## Crystals of space group Pmmm: degrees of spin polarisation near the Fermi level

The table that follows gathers 6 crystals of space group Pmmm together with their degrees of spin polarisation near the Fermi level. The values are not measured but calculated, with PBE as implemented in VASP. The atomic positions and cell shapes are those obtained by an earlier relaxation with PBEsol. I have included the mean atomic mass for reference. It is taken from the formula, not computed.

| crystal | mean atomic mass (u) | degree of spin polarisation (%) |
|---|---|---|
| Co2Ni3Pt3 | 109.9 | 65 |
| FeCo2Pt | 92.2 | 58 |
| Fe2CoNi4Pd | 64.0 | 57 |
| Mn3In2Co3N2 | 59.9 | 20 |
| Fe2CoNi5 | 58.0 | 54 |
| AlFe2Cu | 50.6 | 30 |

No crystal in the table exceeds Co2Ni3Pt3 in degree of spin polarisation near the Fermi level (65 %), and none falls below Mn3In2Co3N2 (20 %). I find that mean atomic mass and degree of spin polarisation near the Fermi level tend to rise together: where the mean atomic mass is higher, the degree of spin polarisation near the Fermi level is usually higher as well. A counterexample: Mn3In2Co3N2 (mean atomic mass 59.9 u, degree of spin polarisation near the Fermi level 20 %) and Fe2CoNi5 (mean atomic mass 58.0 u, degree of spin polarisation near the Fermi level 54 %). The mean atomic mass of Mn3In2Co3N2 is higher, yet its degree of spin polarisation near the Fermi level is lower. The 3 crystals that contain nickel have a mean degree of spin polarisation near the Fermi level of 59 %, the others one of 36 %.